## Crystals that contain titanium: elastic constant C12, volume per atom and elastic constant C44

We calculated the elastic constant C12, volume per atom and elastic constant C44 of 6 crystals that contain titanium with r2SCAN+rVV10, using VASP. The results are listed below. The column for mean atomic mass comes from the formula, not from the calculations.

| crystal | C12 (GPa) | volume per atom (Å³) | mean atomic mass (u) | C44 (GPa) |
|---|---|---|---|---|
| TiNi3 (Cu3Au type) | 164.4 | 11.3 | 56.0 | 134.52 |
| TiSiC2 (P-4m2) | 64.5 | 11.7 | 25.0 | 62.80 |
| TiAs (rock salt) | 42.0 | 17.2 | 61.4 | 49.40 |
| BaSrTi2O6 (Fm-3m) | 112.2 | 12.3 | 41.7 | 128.85 |
| TiC (rock salt) | 127.5 | 10.1 | 29.9 | 186.19 |
| TiAlRu2 (Heusler) | 161.5 | 13.8 | 69.2 | 101.97 |

TiC has the highest elastic constant C44 in the table, 186.19 GPa, and TiAs has the lowest elastic constant C44, 49.40 GPa. The elastic constant C44 and the volume per atom tend to move in opposite directions: a higher elastic constant C44 usually comes with a smaller volume per atom. The tendency does not hold for BaSrTi2O6 and TiSiC2. Although BaSrTi2O6 has a higher elastic constant C44 (128.85 GPa against 62.80 GPa), its volume per atom of 12.3 Å³ is larger than the 11.7 Å³ of TiSiC2.